## Calculated effective electron mass, band gap and volume per atom of crystals that contain zirconium

The table below lists the effective electron mass, band gap and volume per atom of 7 crystals that contain zirconium, all calculated with r2SCAN+rVV10 in the unnamed plane-wave code.

| crystal | structure | electron mass (mₑ) | band gap (eV) | volume per atom (Å³) |
|---|---|---|---|---|
| Y2ZrSiO7 | Cm | 0.506 | 5.1 | 14.45 |
| Mg4ZrHfO8 | C2/m | 1.185 | 4.6 | 11.68 |
| Sr2ZrHfO6 | P4mm | 0.576 | 4.1 | 14.03 |
| ZrTi2Pb3O9 | P-3m1 | 0.692 | 2.4 | 12.88 |
| ZrTi2Pb3O9 | Cmmm | 0.743 | 2.4 | 12.86 |
| ZrTiGe2O6 | I4mm | 0.420 | 1.8 | 13.18 |
| Zr3HfSe12 | Cm | 0.422 | 0.6 | 23.96 |

The effective electron mass is largest for Mg4ZrHfO8, at 1.185 mₑ, and smallest for ZrTiGe2O6, at 0.420 mₑ. In general, a larger effective electron mass goes along with a smaller volume per atom in this set.

This is not without exceptions. Y2ZrSiO7, whose effective electron mass of 0.506 mₑ is larger than that of ZrTiGe2O6 (0.420 mₑ), has a volume per atom of 14.45 Å³, which is larger than the 13.18 Å³ of ZrTiGe2O6. Although the effective electron mass of ZrTiGe2O6 (0.420 mₑ) is almost equal to that of Zr3HfSe12 (0.422 mₑ), their volumes per atom differ markedly, at 13.18 Å³ and 23.96 Å³.